### Calculated volume per atom and effective electron mass of crystals of space group P3m1

For 13 crystals of space group P3m1, the volume per atom and effective electron mass were calculated with GPAW 26.7.0 at the PBE+D3(BJ) level. The results are given in the table.

```
crystal      volume per atom (Å³)  electron mass (mₑ)
MgCdPI                     30.389                0.08
AlGaTe2                    30.043                0.30
AlGa2Sb3                   28.862                0.03
LiAuIBr                    28.046                0.20
Al2In2Se3S                 25.731                0.44
ZrSnSe3S                   24.293                0.42
Hf2Sn3Se5S5                23.671                0.47
Mo2Te3Se                   22.802                0.47
SiSnSe3S                   22.435                0.35
W3MoSe6S2                  19.131                0.52
W4Se5S3                    18.881                0.52
WMo3Se5S3                  18.768                0.65
W3MoSe2S6                  17.922                0.68
```

A larger effective electron mass is, in most cases, accompanied by a smaller volume per atom. A departure from this tendency is seen for Al2In2Se3S and SiSnSe3S. Although the effective electron mass of Al2In2Se3S (0.44 mₑ) is larger than that of SiSnSe3S (0.35 mₑ), its volume per atom is larger, at 25.731 Å³ against 22.435 Å³. When the crystals are divided according to whether they contain selenium, mean volumes per atom of 21.515 Å³ (for the 9 that do) and 29.335 Å³ (for the others) are found.